The table below lists the band gap and ionisation energy of 9 films that contain aluminium, calculated with PBEsol in CP2K 2026.2. The geometries used here come from an earlier relaxation with PBE.

```
crystal          crystal structure    film  band gap (eV)  ionisation energy (eV)
ScAlO3(001)                   C2/m  12.8 Å            3.8                   6.105
AlN(11-20)                wurtzite   9.4 Å            2.9                   5.958
Ga3AlN4(11-20)                P3m1   6.4 Å            1.9                   5.966
AlAgO2(11-20)                 R-3m   4.4 Å            1.4                   5.467
Al3GaPN3(11-20)               P3m1   8.2 Å            1.0                   4.605
ScAlGaN3(11-20)               P3m1   7.6 Å            0.8                   4.202
Al2TeC(11-20)                  R3m   7.3 Å            0.8                   4.687
AlGa4Sb5(11-20)                R3m   8.8 Å            0.6                   4.600
AlGa2Sb2As(100)               Imm2   8.6 Å            0.4                   4.669
```

The band gap and the ionisation energy tend to rise together: where the band gap is larger, the ionisation energy is usually higher too. Compare ScAlGaN3(11-20) and AlGa2Sb2As(100): the band gap is 0.8 eV for ScAlGaN3(11-20) and 0.4 eV for AlGa2Sb2As(100), so ScAlGaN3(11-20) has the larger band gap. Its ionisation energy, however, is lower: 4.202 eV against 4.669 eV.